**Density of states near the Fermi level, mean nearest-neighbour distance, work function and surface energy computed for films with (110) faces**

The table lists density of states near the Fermi level, mean nearest-neighbour distance, work function and surface energy for 8 films with (110) faces, calculated with PBEsol in VASP 6.6.1.

| crystal | crystal structure | film | DOS within 0.2 eV of the Fermi level (states/eV per atom) | mean nearest-neighbour distance (Å) | work function (eV) | surface energy (J/m²) |
|---|---|---|---|---|---|---|
| AuPd(110) | P4/mmm | 6.0 Å | 1.106 | 2.789 | 5.5 | 1.65 |
| TiNbRu2(110) | P4/mmm | 4.3 Å | 0.848 | 2.545 | 4.4 | 2.42 |
| NiPdSi2(110) | Pmm2 | 4.6 Å | 0.293 | 2.340 | 4.9 | 1.06 |
| AlPt(110) | P4/mmm | 4.5 Å | 0.388 | 2.589 | 5.1 | 1.20 |
| NiPdSiGe(110) | Pmm2 | 4.6 Å | 0.301 | 2.408 | 4.8 | 0.95 |
| FePd(110) | P4/mmm | 7.6 Å | 0.981 | 2.561 | 4.7 | 2.19 |
| Cs(110) | fcc | 10.7 Å | 1.256 | 5.276 | 2.0 | 0.08 |
| Al5Ni2(110) | C2/m | 10.6 Å | 0.448 | 2.430 | 4.1 | 1.52 |

Of all entries, Cs(110) has the largest mean nearest-neighbour distance and NiPdSi2(110) the smallest mean nearest-neighbour distance, at 5.276 Å and 2.340 Å. In most cases a crystal with a higher density of states near the Fermi level also has a larger mean nearest-neighbour distance. TiNbRu2(110) is an exception: its density of states near the Fermi level is higher than that of AlPt(110) (0.848 states/eV per atom against 0.388 states/eV per atom), yet its mean nearest-neighbour distance is smaller (2.545 Å against 2.589 Å).